# Calculated surface energy, ionisation energy and band gap of films with (010) faces that contain selenium

Calculated values (r2SCAN, VASP 6.6.1) of the surface energy, ionisation energy and band gap are listed for 13 films with (010) faces that contain selenium.

```
crystal,crystal structure,film,surface energy (J/m²),ionisation energy (eV),band gap (eV)
KSeCN(010),Pbcm,10.0 Å,0.2,5.830,4.252
Na2SeO4(010),Fddd,12.9 Å,0.4,7.360,3.984
MgZn2Se3(010),Imm2,18.3 Å,0.4,6.346,2.479
BeCd4Te3Se2(010),Cm,8.7 Å,0.3,5.782,2.016
Cd2TeSe(010),Pmn2_1,8.9 Å,0.3,5.726,1.702
Sc2Ge2Te4Se(010),Cm,5.8 Å,0.2,5.252,1.614
Cd2Hg3Te3Se2(010),Cm,9.2 Å,0.2,5.442,1.174
Mg3SnPb2Se6(010),C2/m,12.4 Å,0.4,4.416,1.159
TlAgSe(010),Pnma,4.6 Å,0.3,4.029,1.158
InCuSeS(010),Cc,8.0 Å,0.5,5.161,0.937
AgSbSe(010),Pnma,4.3 Å,0.3,5.142,0.520
RuPSe(010),P2_1/c,5.9 Å,1.2,5.063,0.345
Cu2GeSe3(010),Cc,17.9 Å,0.4,4.915,0.254
```

The ionisation energy is highest for Na2SeO4(010) (7.360 eV) and lowest for TlAgSe(010) (4.029 eV). The band gap tends to be larger where the ionisation energy is higher. Counterexample: AgSbSe(010) and Mg3SnPb2Se6(010). Ionisation energy: 5.142 eV and 4.416 eV. Band gap: 0.520 eV and 1.159 eV. So AgSbSe(010) has the higher ionisation energy and yet the smaller band gap. A further counterexample is RuPSe(010) compared with TlAgSe(010). Its ionisation energy is higher (5.063 eV against 4.029 eV), and its band gap is nevertheless smaller (0.345 eV against 1.158 eV).